## Oxygen vacancies in crystals that contain oxygen: outward shift of the neighbours, maximum shift of a host atom and defect formation energy

We report here the outward shift of the neighbours, maximum shift of a host atom and defect formation energy of 8 oxygen vacancies in crystals that contain oxygen. Each value comes from a SevenNet-0 calculation run in SevenNet.

| crystal | crystal structure | defect | mean outward shift of neighbours (Å) | max. shift of a host atom (Å) | defect formation energy (eV) |
|---|---|---|---|---|---|
| Ba2TiNbO6 | P4/mmm | O vacancy (next to 2 Nb), cell of 29 atoms | 0.05 | 0.1 | 5.72 |
| Zr2HfTiO8 | C222 | O vacancy (next to 1 Ti and 2 Zr), cell of 35 atoms | 0.05 | 0.2 | 5.41 |
| MgZnO2 | P3m1 | O vacancy (next to 1 Mg and 3 Zn), cell of 35 atoms | -0.13 | 0.2 | 4.94 |
| Sc2TiSiO7 | Cm | O vacancy (site 3 of 5), cell of 32 atoms | -0.27 | 0.3 | 5.88 |
| ZnCdO2 | P3m1 | O vacancy (next to 3 Cd and 1 Zn), cell of 35 atoms | -0.16 | 0.4 | 2.47 |
| MgZn2Cd3O6 | P3m1 | O vacancy (site 4 of 6), cell of 35 atoms | 0.35 | 0.5 | 3.30 |
| Mg2ZnO3 | P2_1/m | O vacancy (next to 5 Mg and 1 Zn), cell of 23 atoms | -0.02 | 0.6 | 6.41 |
| ZnSiO3 | C2/m | O vacancy (next to 3 Si and 1 Zn), cell of 29 atoms | -0.07 | 0.7 | 5.78 |

No clear connection between the maximum shift of a host atom and the defect formation energy can be seen in these data. The defects are treated as neutral. Atoms added or removed are exchanged with the pure elements, and the energies are given on that basis.